### Calculated band gaps of crystals that contain aluminium

This table holds calculated band gaps for 12 crystals that contain aluminium, obtained with LDA in PySCF 2.15.1. All structures had first been relaxed with PBE. The mean atomic mass was not a calculated result but followed from the formula.

| crystal | mean atomic mass (u) | band gap (eV) |
|---|---|---|
| ScAlN2 (P3m1) | 24.99 | 2.8 |
| LaYAl2O6 (R32) | 37.78 | 4.6 |
| Al2GaSb3 (P3m1) | 81.49 | 0.3 |
| Eu2AlHg (Heusler) | 132.87 | 0.0 |
| Al3GaIn2N6 (P31m) | 38.70 | 1.5 |
| AlP (wurtzite) | 28.98 | 1.9 |
| Al2InP3 (P3m1) | 43.62 | 1.2 |
| Nb3Al (Pm-3n) | 76.43 | 0.0 |
| Nb6AlIn (Pm-3) | 87.40 | 0.0 |
| YAlO3 (R32) | 32.78 | 4.0 |
| AlGaAsN (Pmc2_1) | 46.41 | 0.0 |
| AlAg (WC type) | 67.43 | 0.0 |

Crystals with a larger band gap mostly had a lower mean atomic mass. A counterexample was Al2GaSb3 compared with AlGaAsN. Its band gap of 0.3 eV exceeded the 0.0 eV of AlGaAsN, but its mean atomic mass of 81.49 u was higher than the 46.41 u of AlGaAsN. The tendency also failed for LaYAl2O6 and ScAlN2. Here LaYAl2O6 was the crystal with the larger band gap, 4.6 eV compared with 2.8 eV, and still its mean atomic mass was higher than that of ScAlN2: 37.78 u against 24.99 u.

Band gaps calculated with LDA are usually smaller than measured ones.